The table lists the mean nearest-neighbour distance, formation energy and density of 10 crystals of space group Cmmm. All values were calculated with MACE-MPA-0 in MACE 0.3.16.

```
crystal,mean nearest-neighbour distance (Å),formation energy (eV/atom),density (g/cm³)
NbV,2.6863,0.061,7.5
Co3Ni2Pd5,2.6449,0.053,10.3
Fe7Co5Pt2,2.4818,-0.033,10.2
GdCoNi4,2.4835,-0.253,9.0
AlGaFe4B4,1.9884,-0.343,6.8
HfSnSe4,2.6559,-0.665,6.3
Ge3SnO8,1.9268,-1.759,6.2
TaBiO4,2.0583,-2.287,8.6
LuSc2Al3O9,1.9222,-3.109,5.5
Ba2SrTi3O9,2.1591,-3.243,5.6
```

The mean nearest-neighbour distance and the formation energy tend to rise together. Where the mean nearest-neighbour distance is larger, the formation energy is mostly higher too. HfSnSe4 and Fe7Co5Pt2 go against this tendency. The mean nearest-neighbour distance of HfSnSe4 is larger, 2.6559 Å against 2.4818 Å. Yet its formation energy is lower, -0.665 eV/atom against -0.033 eV/atom. The mean nearest-neighbour distance is almost equal for Ge3SnO8 (1.9268 Å) and LuSc2Al3O9 (1.9222 Å). The formation energy, however, is -1.759 eV/atom for Ge3SnO8 and -3.109 eV/atom for LuSc2Al3O9.